# Results for crystals of two elements: density and volume per atom

For 17 crystals of two elements, the table gives the density and volume per atom calculated with BLYP in VASP 6.6.1. No calculation is involved in the mean atomic mass, which is taken from the formula.

| crystal | density (g/cm³) | volume per atom (Å³) | mean atomic mass (u) |
|---|---|---|---|
| GaSb (zinc blende) | 4.9 | 32.18 | 95.74 |
| GaP (zinc blende) | 3.8 | 21.97 | 50.35 |
| PdPt (R-3m) | 15.2 | 16.47 | 150.75 |
| GaAs (zinc blende) | 4.8 | 25.22 | 72.32 |
| HgSe (zinc blende) | 7.0 | 33.28 | 139.78 |
| ScGe (Cmcm) | 4.8 | 20.20 | 58.79 |
| La3Hf (Cu3Au type) | 7.2 | 34.29 | 148.81 |
| GaP (wurtzite) | 3.8 | 21.97 | 50.35 |
| FePt (P4/mmm) | 14.0 | 14.83 | 125.46 |
| YSb (rock salt) | 5.5 | 31.53 | 105.33 |
| SiC (wurtzite) | 3.1 | 10.76 | 20.05 |
| CsMg3 (Pmm2) | 2.0 | 42.08 | 51.46 |
| LiCl (rock salt) | 2.0 | 17.83 | 21.20 |
| Mg3Sb2 (P-3m1) | 3.8 | 27.94 | 63.29 |
| CoO (rock salt) | 6.3 | 9.94 | 37.47 |
| InAs (wurtzite) | 5.0 | 31.56 | 94.87 |
| HfO2 (fluorite) | 10.4 | 11.20 | 70.16 |

Density rises at each step along GaP (zinc blende) 3.8 g/cm³, GaAs 4.8 g/cm³, GaSb 4.9 g/cm³, where one element moves down its group. The table shows a tendency for a higher mean atomic mass to go along with a higher density.

One exception is Mg3Sb2: its mean atomic mass is higher than that of CoO (63.29 u against 37.47 u), yet its density is lower (3.8 g/cm³ against 6.3 g/cm³). Although the atoms of Mg3Sb2 are heavier, it is the less dense of the two because they take up more room, with a volume per atom of 27.94 Å³ against 9.94 Å³ for CoO. Since density is the mean atomic mass divided by the volume per atom, this accounts for the difference. The mean atomic mass of PdPt is 150.75 u, close to the 148.81 u of La3Hf, yet the density is 15.2 g/cm³ against 7.2 g/cm³.